The table below lists the in-plane Young's modulus and mean nearest-neighbour distance of 7 sheets that contain gallium, and every value in it was calculated with PET-OMAD-S in UPET.

| crystal | in-plane Young's modulus (N/m) | mean nearest-neighbour distance (Å) |
|---|---|---|
| GaS | 79 | 2.33 |
| Ga6Te2SeS3 | 64 | 2.44 |
| GaSe | 65 | 2.45 |
| Ga2TeS | 57 | 2.46 |
| GaHgSeS | 35 | 2.48 |
| Ga2TeSe | 60 | 2.50 |
| GaTe | 55 | 2.55 |

Of all the crystals listed, GaTe has the largest mean nearest-neighbour distance (2.55 Å) and GaS the smallest (2.33 Å). In most cases, the crystal with the larger mean nearest-neighbour distance of a pair is also the one whose in-plane Young's modulus is lower, so one property tends to fall as the other rises. Not every pair follows the trend, however. GaSe has a larger mean nearest-neighbour distance than Ga6Te2SeS3, with 2.45 Å compared with 2.44 Å, but its in-plane Young's modulus of 65 N/m is higher than the 64 N/m of Ga6Te2SeS3.